This table holds 10 point defects in crystals that contain cadmium. Its columns give the outward shift of the neighbours, gap between filled and empty levels, defect formation energy and maximum shift of a host atom. All values came from PBEsol calculations in VASP.

| crystal | crystal structure | defect | mean outward shift of neighbours (Å) | gap between filled and empty levels (eV) | defect formation energy (eV) | max. shift of a host atom (Å) |
|---|---|---|---|---|---|---|
| CdHgTeSe | P3m1 | Hg-on-Se antisite, cell of 36 atoms | 0.208 | 0.00 | 2.543 | 0.51 |
| ZnCdAsCl | R3m | Cd-on-Zn antisite, cell of 28 atoms | 0.146 | 0.00 | 0.352 | 0.15 |
| Zn2CdHgS4 | P3m1 | Cd-on-Zn antisite (site 1 of 2), +2.4% biaxial strain in the (0001) plane, cell of 32 atoms | 0.137 | 0.69 | 0.179 | 0.16 |
| CdSi2SnO6 | C2/c | Si-on-Cd antisite, cell of 40 atoms | 0.075 | 2.10 | 0.624 | 0.40 |
| Mg5CdO6 | C2/m | O vacancy (next to 2 Cd and 4 Mg), cell of 23 atoms | -0.026 | 2.05 | 4.567 | 0.29 |
| Cd2Sb2O7 | Fd-3m | Sb vacancy, cell of 43 atoms | -0.122 | 0.00 | 12.911 | 0.64 |
| Cd5Te3Se2 | Cm | Se-on-Te antisite (site 2 of 3), cell of 30 atoms | -0.133 | 0.41 | -0.336 | 0.14 |
| ZnCd6S7 | R3 | S vacancy (site 3 of 3), cell of 27 atoms | -0.249 | 1.76 | 2.714 | 0.56 |
| Zn4CdTe4Se | R3m | Te vacancy (site 2 of 4), cell of 29 atoms | -0.418 | 0.81 | 1.700 | 0.71 |
| CdHgPI | Pmm2 | P-on-I antisite, cell of 32 atoms | -0.540 | 0.00 | 2.904 | 0.73 |

Of all the crystals, the P-on-I antisite in CdHgPI reached the largest maximum shift of a host atom: 0.73 Å. The Se-on-Te antisite in Cd5Te3Se2 had the smallest maximum shift of a host atom: 0.14 Å. A higher defect formation energy generally went with a larger maximum shift of a host atom. This was a tendency, not a strict rule. The O vacancy in Mg5CdO6 went against this. Its defect formation energy was higher than that of the Te vacancy in Zn4CdTe4Se (4.567 eV against 1.700 eV). Yet its maximum shift of a host atom was smaller: 0.29 Å against 0.71 Å. The defects were neutral. Their energies were taken for atoms exchanged with the pure elements.